Table: maximum shift of a host atom, outward shift of the neighbours and defect formation energy for point defects in crystals that contain copper

Runs with PET-OMat-S in UPET give the maximum shift of a host atom, outward shift of the neighbours and defect formation energy of 13 point defects in crystals that contain copper shown below.

```
crystal,crystal structure,defect,max. shift of a host atom (Å),mean outward shift of neighbours (Å),defect formation energy (eV)
Al5CuS8,F-43m,"S-on-Al antisite (6-fold site), cell of 28 atoms",0.22,0.088,4.629
CoCuSn2,P-3m1,"Cu-on-Co antisite, cell of 36 atoms",0.09,0.059,0.118
CuPt,R-3m,"Pt-on-Cu antisite, cell of 32 atoms",0.05,0.025,-0.067
CdCu2SnSe4,I-42m,"Cd-on-Sn antisite, cell of 32 atoms",0.11,0.024,0.314
ScZrCu2,P4/mmm,"Sc-on-Cu antisite, cell of 32 atoms",0.17,0.013,1.330
CuAgRu,I4mm,"Cu-on-Ru antisite, cell of 27 atoms",0.15,-0.004,-1.110
CuRh2Se4,spinel,"Rh vacancy, cell of 27 atoms",0.16,-0.011,2.345
NiCu,R-3m,"Ni vacancy, cell of 31 atoms",0.04,-0.018,1.556
Al4CuRu,I422,"Al vacancy, cell of 23 atoms",0.24,-0.032,1.559
MgCuSn,half-Heusler,"Cu vacancy, cell of 23 atoms",0.16,-0.042,0.806
Al7Cu,Cmmm,"Cu-on-Al antisite (next to 11 Al and 1 Cu), cell of 32 atoms",0.09,-0.047,-0.261
Al4CuAu,I422,"Cu-on-Au antisite, cell of 24 atoms",0.10,-0.088,0.218
Cu5AgSn2,Pmm2,"Sn vacancy (site 1 of 2), cell of 31 atoms",0.25,-0.110,1.436
```

The outward shift of the neighbours ranges from −0.110 Å for the Sn vacancy in Cu5AgSn2 to 0.088 Å for the S-on-Al antisite in Al5CuS8. No clear trend links outward shift of the neighbours to maximum shift of a host atom in this table. These are neutral defects. Their energies count atoms as exchanged with the pure elements.